**Survey of formation energy and volume per atom in crystals that contain arsenic**

This table collects the formation energy and volume per atom of 10 crystals that contain arsenic. The values come from r2SCAN+D3(BJ) calculations carried out in VASP 6.6.1. Unlike the other columns, the mean atomic mass requires no calculation, only the formula.

```
crystal           formation energy (eV/atom)  mean atomic mass (u)  volume per atom (Å³)
Sb4As2TeSe3 (Cm)                       -0.15                   100                27.517
Bi3As5 (R3m)                           -0.01                   125                26.716
MgGeAs2 (Pna2_1)                       -0.35                    62                24.338
As2Se3 (C2/m)                          -0.12                    77                23.979
WAsI (Pm)                               0.15                   129                23.552
W4As4I3Br (Pm)                          0.10                   125                22.698
AlGa7As6P2 (R3)                        -0.32                    64                20.101
AsS (NiAs type)                         0.31                    53                18.355
Al3B5As8 (P3m1)                         0.18                    46                16.764
AlGa2AsN2 (P3m1)                       -0.56                    45                14.157
```

No clear relation between mean atomic mass and formation energy is apparent in this table.